**The lattice parameter a and density of crystals of space group P6/mmm that contain hydrogen**

Calculations with r2SCAN in the unnamed plane-wave code give the lattice parameter a and density of the 7 crystals of space group P6/mmm that contain hydrogen listed in the table below.

| crystal | a (Å) | density (g/cm³) |
|---|---|---|
| LaH2F | 4.1800 | 3.771 |
| ThV2H2 | 4.3425 | 8.774 |
| ThFe2H2 | 4.2654 | 9.434 |
| ThCu2H2 | 4.2375 | 9.783 |
| ThNi2H2 | 4.3188 | 10.326 |
| ThCo2H2 | 4.1776 | 10.548 |
| ThPd2H2 | 4.6610 | 10.939 |

One looks in vain here for a clear link between the lattice parameter a and the density. The lattice parameter a spans a range from 4.1776 Å for ThCo2H2 up to 4.6610 Å for ThPd2H2. For LaH2F the lattice parameter a is 4.1800 Å, for ThCo2H2 it is 4.1776 Å, hardly different. The density of the two, 3.771 g/cm³ and 10.548 g/cm³, differs clearly.